## Calculated band gaps of crystals of space group Pbcn

For 6 crystals of space group Pbcn, the table gives the band gaps as calculated with PBE. The calculations were run in GPAW 26.7.0. No calculation is involved in the mean atomic mass, which is obtained from the formula.

```
crystal  band gap (eV)  mean atomic mass (u)
Mo2C              0.00                  68.0
W2C               0.00                 126.6
GeO2              1.44                  34.9
BiVO4             2.46                  54.0
TaAlO4            3.30                  45.3
SiO2              5.09                  20.0
```

In this table, a higher mean atomic mass mostly goes along with a smaller band gap. One exception is BiVO4 compared with GeO2: its mean atomic mass is higher, 54.0 u against 34.9 u, but its band gap of 2.46 eV is larger than the 1.44 eV of GeO2.